8 crystals that contain copper with their mean nearest-neighbour distance, density, elastic constant C13 and minimum optical phonon frequency, calculated with SevenNet-0 in SevenNet 0.13.0.

```json
[
  {"crystal": "Ta3Cu5", "structure": "P-6m2", "mean nearest-neighbour distance (Å)": 2.4602, "density (g/cm³)": 12.20, "C13 (GPa)": 123, "min. optical phonon at Γ (cm⁻¹)": -39.72},
  {"crystal": "GaCo3Cu4", "structure": "P3m1", "mean nearest-neighbour distance (Å)": 2.5018, "density (g/cm³)": 8.62, "C13 (GPa)": 96, "min. optical phonon at Γ (cm⁻¹)": 32.13},
  {"crystal": "CuAuSn2", "structure": "P-3m1", "mean nearest-neighbour distance (Å)": 2.7216, "density (g/cm³)": 9.71, "C13 (GPa)": 60, "min. optical phonon at Γ (cm⁻¹)": 56.97},
  {"crystal": "CdCu2SiO4", "structure": "P-3m1", "mean nearest-neighbour distance (Å)": 1.8947, "density (g/cm³)": 5.67, "C13 (GPa)": 129, "min. optical phonon at Γ (cm⁻¹)": -39.89},
  {"crystal": "Al5Ni4Cu", "structure": "P4/m", "mean nearest-neighbour distance (Å)": 2.4963, "density (g/cm³)": 5.85, "C13 (GPa)": 152, "min. optical phonon at Γ (cm⁻¹)": 70.59},
  {"crystal": "Zr2Cu3Ag", "structure": "P3m1", "mean nearest-neighbour distance (Å)": 2.7465, "density (g/cm³)": 7.65, "C13 (GPa)": 90, "min. optical phonon at Γ (cm⁻¹)": 45.07},
  {"crystal": "TiAl8CoCu2", "structure": "P422", "mean nearest-neighbour distance (Å)": 2.5054, "density (g/cm³)": 4.13, "C13 (GPa)": 85, "min. optical phonon at Γ (cm⁻¹)": 46.07},
  {"crystal": "ScAlCu2O4", "structure": "P312", "mean nearest-neighbour distance (Å)": 1.8990, "density (g/cm³)": 4.70, "C13 (GPa)": 91, "min. optical phonon at Γ (cm⁻¹)": 43.66}
]
```

Elastic constant C13 ranges from 60 GPa for CuAuSn2 to 152 GPa for Al5Ni4Cu. On the whole, the larger the mean nearest-neighbour distance, the lower the elastic constant C13. An exception is Al5Ni4Cu: its mean nearest-neighbour distance is larger than that of ScAlCu2O4 (2.4963 Å against 1.8990 Å), yet its elastic constant C13 is higher (152 GPa against 91 GPa).

Phonon frequencies listed as negative are imaginary. Where they occur, the structure is not stable in this form.